For 6 crystals that contain oxygen, the table gives the effective electron mass, effective hole mass, density and band gap. These are calculated values, obtained with r2SCAN in VASP 6.6.1.

| crystal | structure | electron mass (mₑ) | hole mass (mₑ) | density (g/cm³) | band gap (eV) |
|---|---|---|---|---|---|
| HfSnO4 | R-3m | 0.379 | 1.10 | 9.27 | 2.9 |
| TaNbO5 | Pmm2 | 0.708 | 1.99 | 6.03 | 2.4 |
| SiGe2SnO8 | Pm | 0.284 | 1.37 | 6.05 | 2.6 |
| LaNbSn2O6 | R-3 | 0.944 | 0.69 | 6.13 | 2.4 |
| La2Sn2O7 | Fd-3m | 0.358 | 1.04 | 6.74 | 3.5 |
| MgZn3O4 | P3m1 | 0.244 | 0.77 | 4.98 | 1.7 |

On the whole, the band gap is larger where the density is higher, although this is a tendency and not a strict rule. One exception: HfSnO4 has a higher density than La2Sn2O7 (9.27 g/cm³ against 6.74 g/cm³), while its band gap is smaller (2.9 eV against 3.5 eV).